## Calculated electron affinity, surface energy and minimum direct gap for films that contain hafnium

The table lists the electron affinity, surface energy and minimum direct gap of 6 films that contain hafnium, as calculated with HSE06 in the unnamed code.

```
crystal,crystal structure,film,electron affinity (eV),surface energy (J/m²),minimum direct gap (eV)
HfO2(110),Pca2_1,10.9 Å,1.405,1.639,5.3
ScHfTaO6(100),P4_2nm,7.2 Å,3.659,1.256,5.2
HfGeO4(101),I4_1/a,8.8 Å,2.211,1.648,5.1
Hf2CN4(10-11),P-3m1,8.5 Å,2.276,0.930,4.1
HfCu2Se3(110),C2/m,7.5 Å,3.802,0.442,2.1
Ba2HfSe4(100),I4/mmm,12.8 Å,3.467,0.390,1.7
```

A minimum direct gap of 5.3 eV is calculated for HfO2(110), the largest value in the table. The smallest, 1.7 eV, belongs to Ba2HfSe4(100). Crystals with a larger minimum direct gap tend to have a higher surface energy as well. An exception is HfO2(110): its minimum direct gap is larger than that of HfGeO4(101) (5.3 eV against 5.1 eV), yet its surface energy is lower (1.639 J/m² against 1.648 J/m²).